The table below lists the band gap, effective electron mass and effective hole mass of 8 crystals that contain tin, all calculated with rSCAN in VASP. We take the structures as relaxed with PBE and do not relax them again.

| crystal | structure | band gap (eV) | electron mass (mₑ) | hole mass (mₑ) |
|---|---|---|---|---|
| Si3Ge5Sn2 | Cm | 0.30 | 0.1 | 0.1 |
| Pt2Sn2SeS7 | Cm | 0.92 | 0.5 | 0.8 |
| BaSrTiSnO6 | Pmmm | 2.84 | 0.4 | 1.1 |
| Si2GeSnO8 | Pm | 2.66 | 0.3 | 1.4 |
| SnO2 | rutile | 1.30 | 0.2 | 1.5 |
| Mg2GeSnO6 | R3 | 3.57 | 0.3 | 1.9 |
| HfSnO4 | P2/c | 3.80 | 0.4 | 2.1 |
| SnSiO4 | P6_3 | 3.48 | 0.6 | 3.0 |

Where the effective hole mass is larger, the band gap tends to be larger too. With an effective hole mass of 1.5 mₑ, SnO2 outranks BaSrTiSnO6 at 1.1 mₑ. Its band gap, however, comes out smaller: 1.30 eV for SnO2 against 2.84 eV for BaSrTiSnO6. The largest effective hole mass belongs to SnSiO4 (3.0 mₑ) and the smallest to Si3Ge5Sn2 (0.1 mₑ).

These calculations do not show whether all of these crystals can actually be made, and some of them exist only on paper.